### Results for crystals of space group P2_1/m: longitudinal speed of sound, transverse speed of sound and bulk modulus

The table below lists longitudinal speed of sound, transverse speed of sound and bulk modulus for 6 crystals of space group P2_1/m, all calculated with PBEsol in VASP 6.6.1.

| crystal | longitudinal speed of sound (km/s) | transverse speed of sound (km/s) | bulk modulus (GPa) |
|---|---|---|---|
| ZrHfSe4 | 3.99 | 2.1 | 71 |
| AgMo | 5.04 | 2.5 | 179 |
| Li2H4BrClO2 | 4.57 | 2.6 | 28 |
| ZrHfS4 | 4.95 | 2.7 | 83 |
| ZrHfO4 | 5.98 | 3.0 | 199 |
| Si5Sn | 6.80 | 4.0 | 81 |

For the longitudinal speed of sound, the extremes are Si5Sn (6.80 km/s) and ZrHfSe4 (3.99 km/s). As a rule, crystals with a higher transverse speed of sound here also have a higher longitudinal speed of sound, though not every pair follows it. Look at Li2H4BrClO2 and AgMo to see that the rule is not strict: Li2H4BrClO2 has a higher transverse speed of sound (2.6 km/s against 2.5 km/s), but a lower longitudinal speed of sound (4.57 km/s against 5.04 km/s). Here the longitudinal speed of sound decreases step by step as one element moves down its group: ZrHfO4 5.98 km/s, ZrHfS4 4.95 km/s, ZrHfSe4 3.99 km/s.